# Crystals that contain zirconium: calculated volume per atom and density

Here are the volume per atom and density I calculated for 11 crystals that contain zirconium, using PBE as implemented in the unnamed plane-wave code. I included the mean atomic mass, though it comes from the formula alone and not from the calculations.

| crystal | volume per atom (Å³) | density (g/cm³) | mean atomic mass (u) |
|---|---|---|---|
| MgZrH4 (P4/mmm) | 8.9 | 3.728 | 19.93 |
| ZrSi2O6 (C222) | 17.4 | 2.578 | 27.04 |
| ZrB (zinc blende) | 18.5 | 4.587 | 51.02 |
| ZrTiN (P4/nmm) | 14.2 | 5.973 | 51.03 |
| ZrC (R3m) | 16.5 | 5.201 | 51.62 |
| Zr3H2 (R-3m) | 14.5 | 6.334 | 55.14 |
| Zr2S3 (Cm) | 19.7 | 4.695 | 55.73 |
| Zr3Si (Fm-3m) | 19.9 | 6.307 | 75.44 |
| Zr4HfGe3 (P6_322) | 19.8 | 7.962 | 95.16 |
| BaZr2 (P6_3/mmc) | 29.4 | 6.013 | 106.59 |
| Lu4ZrO (I4/mmm) | 25.8 | 8.655 | 134.52 |

No crystal in the table has a density above that of Lu4ZrO, which is 8.655 g/cm³, or below that of ZrSi2O6, which is 2.578 g/cm³. The mean atomic mass follows the density fairly well, in the sense that crystals whose density is higher mostly have a higher mean atomic mass too.

Not every pair fits, though. ZrTiN has a density of 5.973 g/cm³ and Zr2S3 one of 4.695 g/cm³, so ZrTiN is the one with the higher density, and still its mean atomic mass of 51.03 u is lower than the 55.73 u of Zr2S3. Zr2S3 has the heavier atoms, yet it is less dense than ZrTiN. This follows from its larger volume per atom, 19.7 Å³ against 14.2 Å³, since density is simply mean atomic mass over volume per atom. Zr3H2 and BaZr2 go against it too, since Zr3H2 has the higher density (6.334 g/cm³ against 6.013 g/cm³) and yet its mean atomic mass is lower than that of BaZr2 (55.14 u against 106.59 u). BaZr2 is the less dense of the two even though its atoms are heavier, because they take up more room, 29.4 Å³ per atom against 14.5 Å³ for Zr3H2. Since density is the mean atomic mass divided by the volume per atom, this accounts for it entirely. Although the density of ZrTiN (5.973 g/cm³) is close to that of BaZr2 (6.013 g/cm³), the two crystals are quite far apart in mean atomic mass, with 51.03 u against 106.59 u.